# Change in volume per atom, distance to the site's neighbours and maximum gap near the Fermi level computed for point defects in crystals that contain tin

This table holds change in volume per atom, distance to the site's neighbours and maximum gap near the Fermi level for 16 point defects in crystals that contain tin, each obtained from PBEsol calculations run in the unnamed code.

| crystal | crystal structure | defect | change in volume (%) | mean distance to neighbours (Å) | max. gap near the Fermi level (eV) |
|---|---|---|---|---|---|
| SnO2 | I4_1/amd | P-doped, cell of 30 atoms | 3.9 | 2.4427 | 0.400 |
| Ge2SnC3 | Cc | P-doped, cell of 36 atoms | 3.0 | 2.3354 | 1.151 |
| SiGeSn2O8 | P2 | Sb-doped, cell of 48 atoms | 2.8 | 1.9908 | 1.639 |
| SnPb3O6 | R-3 | Bi-doped, cell of 40 atoms | 2.5 | 2.1456 | 0.458 |
| CdSnO3 | Pnma | 12.5% Bi | 2.0 | 2.1838 | 0.935 |
| Ge2SnO6 | C2/c | Bi-doped, cell of 36 atoms | 1.6 | 2.2460 | 1.691 |
| Ge2SnN4 | Imma | O-doped, cell of 28 atoms | 1.6 | 2.1317 | 0.350 |
| Zn3Al2SnO8 | Cm | Ga-doped, cell of 28 atoms | 1.1 | 1.9316 | 1.553 |
| Os3Sn15O14 | Cm | F-doped, cell of 32 atoms | 0.9 | 2.2730 | 1.531 |
| Si3Ge5Sn2 | C2 | Al-doped, cell of 30 atoms | 0.8 | 2.4673 | 0.400 |
| Ge3Sn3N8 | Pm | Al-doped, cell of 28 atoms | 0.7 | 1.8805 | 0.775 |
| AlAgSnTe4 | I-4 | Si-doped, cell of 35 atoms | 0.7 | 2.5433 | 0.270 |
| BaZr2SnO6 | Pmm2 | Al-doped, cell of 40 atoms | 0.7 | 1.8352 | 2.711 |
| Cd3Cu2Sn3O8 | C2 | Al-doped, cell of 32 atoms | -0.3 | 1.8129 | 0.542 |
| MgSnAsP | I2_12_12_1 | S-doped, cell of 32 atoms | -0.3 | 2.5795 | 0.645 |
| Cu2ZnSnS4 | I-4 | 12.5% Si | -1.2 | 2.1776 | 0.217 |

The change in volume per atom is largest for P-doped SnO2 at 3.9 % and smallest for Cu2ZnSnS4 with 12.5% Si at -1.2 %. Knowing the change in volume per atom of an entry says little about its maximum gap near the Fermi level in this table.